### Crystals of space group R3m: mean nearest-neighbour distance and maximum atomic spin moment

For 14 crystals of space group R3m we have calculated the mean nearest-neighbour distance and maximum atomic spin moment with PBE, and the runs were done in the unnamed plane-wave code. The results are tabulated below.

```
crystal,mean nearest-neighbour distance (Å),max. spin moment of an atom (μB)
EuCdTeS,2.9116,6.733
FeCoNiPd,2.5199,2.764
Mn2Fe2Co2PdPt,2.5196,3.406
Ta3AlCo8,2.4767,0.493
Fe2Co3Pt3,2.5587,2.866
Nb3AlCo8,2.4743,0.336
GaInCuO4,1.9950,0.625
Fe3GeSn,2.5528,2.143
RuBiO3,2.0654,0.541
CrCd2NiPt2,2.6478,3.292
CrAgSe2,2.5483,2.834
MgMnSe2,2.5583,4.244
Co3Ni2Pt3,2.5521,1.983
InFeCo4NiSb,2.5372,2.877
```

There is a general tendency in the table for a larger maximum atomic spin moment to go with a larger mean nearest-neighbour distance, although it does not hold for every pair. Compare Mn2Fe2Co2PdPt and Fe3GeSn. Although Mn2Fe2Co2PdPt has the larger maximum atomic spin moment (3.406 μB, with 2.143 μB for Fe3GeSn), its mean nearest-neighbour distance is smaller, at 2.5196 Å against 2.5528 Å. Maximum atomic spin moment runs from 0.336 μB for Nb3AlCo8 up to 6.733 μB for EuCdTeS. These results do not establish that each crystal can be made. Some have only ever been proposed on paper.